### Elastic constant C44, lattice parameter a and Poisson's ratio for crystals of the CsCl type

Listed here are 12 crystals of the CsCl type with their elastic constant C44, lattice parameter a and Poisson's ratio. All values were calculated with PET-MAD-S 1.6 in UPET 0.3.1.

| crystal | C44 (GPa) | a (Å) | Poisson's ratio |
|---|---|---|---|
| ZnAu | 48 | 3.15 | 0.408 |
| GaNi | 95 | 2.88 | 0.375 |
| LuAu | 34 | 3.49 | 0.354 |
| LiHg | 24 | 3.30 | 0.341 |
| NbMo | 47 | 3.23 | 0.322 |
| TlCl | 9 | 3.84 | 0.315 |
| ZrOs | 56 | 3.27 | 0.311 |
| YHg | 35 | 3.72 | 0.309 |
| LaMg | 32 | 3.98 | 0.289 |
| YZn | 38 | 3.57 | 0.276 |
| CaLi | 13 | 3.98 | 0.244 |
| LuMg | 44 | 3.71 | 0.229 |

At 95 GPa, the elastic constant C44 of GaNi is the highest in the table, while TlCl has the lowest, 9 GPa. In general, a larger lattice parameter a goes with a lower elastic constant C44 in this table, though not in every case. This does not hold for YHg and LiHg. The lattice parameter a of YHg is larger (3.72 Å against 3.30 Å), while its elastic constant C44 is higher (35 GPa against 24 GPa). LuMg and LuAu also depart from the tendency. The lattice parameter a of LuMg is larger (3.71 Å versus 3.49 Å), but its elastic constant C44 of 44 GPa is higher than the 34 GPa of LuAu.